# Results for crystals that contain indium: effective hole mass, effective electron mass and density

This table lists the effective hole mass, effective electron mass and density of 9 crystals that contain indium, calculated with PBE in VASP 6.6.1.

| crystal | structure | hole mass (mₑ) | electron mass (mₑ) | density (g/cm³) |
|---|---|---|---|---|
| Al3In3WO12 | R3 | 5.834 | 0.34 | 6.18 |
| Y2Al2GaInN6 | P1 | 1.596 | 0.36 | 5.01 |
| AlGaIn2P4 | P3m1 | 0.230 | 0.11 | 3.97 |
| Al5In3As4P4 | P1 | 0.224 | 0.11 | 3.88 |
| AlIn2N3 | Cmc2_1 | 0.332 | 0.12 | 5.91 |
| AlInS3 | R-3c | 0.288 | 0.11 | 3.99 |
| Y3ScAl6In2N12 | P31m | 1.256 | 0.26 | 4.40 |
| Al2GaInO6 | P-3m1 | 1.528 | 0.27 | 5.26 |
| GaInO3 | R-3 | 1.737 | 0.17 | 6.64 |

In most cases, the crystals with a larger effective electron mass also show a larger effective hole mass. Compare Al2GaInO6 with GaInO3. Although the effective electron mass of Al2GaInO6 is larger (0.27 mₑ against 0.17 mₑ), its effective hole mass is smaller, at 1.528 mₑ against 1.737 mₑ.